The table below lists the net spin moments per atom of 15 crystals that contain manganese, as calculated with PBE in CP2K. Structural relaxation was carried out earlier with PBEsol, and the relaxed structures served as input for these calculations. The mean atomic mass is not a calculated result. It follows directly from the chemical formula.

```
crystal      structure  net moment per atom (μB)  mean atomic mass (u)
MnFePdPt          P4mm                     0.000                   103
MnGeTe2         P4/mmm                     0.000                    96
MnO             Cmc2_1                     0.000                    35
Mn3NiF8          P-42m                     0.412                    31
MnFePd9Pt         P3m1                     0.413                   105
MnCoB2          Pmc2_1                     0.505                    34
MnN2O6            Pa-3                     0.556                    20
Mn3Al5Cu3Hg       P4mm                     0.596                    58
MnPtTeSe          Pmma                     0.859                   114
MnGe             P2_13                     1.004                    64
HfMn6Sn6        P6/mmm                     1.010                    94
MnFeNi9Pt         Amm2                     1.017                    70
MnCuAs            Pmm2                     1.023                    64
MnNi         CsCl type                     2.179                    57
Mn2CoNi         P4/mmm                     2.207                    57
```

The comparison of Mn3Al5Cu3Hg with MnNi shows that nearly equal mean atomic mass (58 u against 57 u) can come with a clearly different net spin moment per atom (0.596 μB against 2.179 μB). The values for mean atomic mass and net spin moment per atom appear unrelated in this table. A mean net spin moment per atom of 1.454 μB is found for the 4 crystals that contain nickel, and one of 0.542 μB for the remaining crystals.